**Crystals that contain silver and their mean nearest-neighbour distance, minimum optical phonon frequency and formation energy**

The table below lists 10 crystals that contain silver with their mean nearest-neighbour distance, minimum optical phonon frequency and formation energy. All values were calculated with LDA in GPAW.

```
crystal       structure  mean nearest-neighbour distance (Å)  min. optical phonon at Γ (cm⁻¹)  formation energy (eV/atom)
Ag2HgSiTe4        I-42m                               2.6031                               27                     -0.0612
AlAgSeS             R3m                               2.2992                               43                     -0.5734
NaAg2       cubic Laves                               2.8858                               65                     -0.0672
Mg2AgAu         Heusler                               2.7907                               82                     -0.4867
YAg2Sn          Heusler                               2.9559                               97                     -0.4417
Ti2InAg            P4mm                               2.7735                              123                     -0.0807
Li2AgPd         Heusler                               2.5715                              125                     -0.3126
MnNiAg2          P4/mmm                               2.6288                              125                      0.4081
LiAgPtSn          F-43m                               2.7414                              129                     -0.4522
Ni2AgSn         Heusler                               2.6052                              154                     -0.1009
```

The minimum optical phonon frequency ranges from 27 cm⁻¹ for Ag2HgSiTe4 up to 154 cm⁻¹ for Ni2AgSn. Knowing the minimum optical phonon frequency of one of these crystals tells you little about its formation energy. Taking only the 3 crystals that contain tin, the mean minimum optical phonon frequency comes to 127 cm⁻¹. The rest of the table gives 84 cm⁻¹. The minimum optical phonon frequency of Ti2InAg (123 cm⁻¹) is very close to that of MnNiAg2 (125 cm⁻¹). Their formation energy, -0.0807 eV/atom and 0.4081 eV/atom, is clearly different.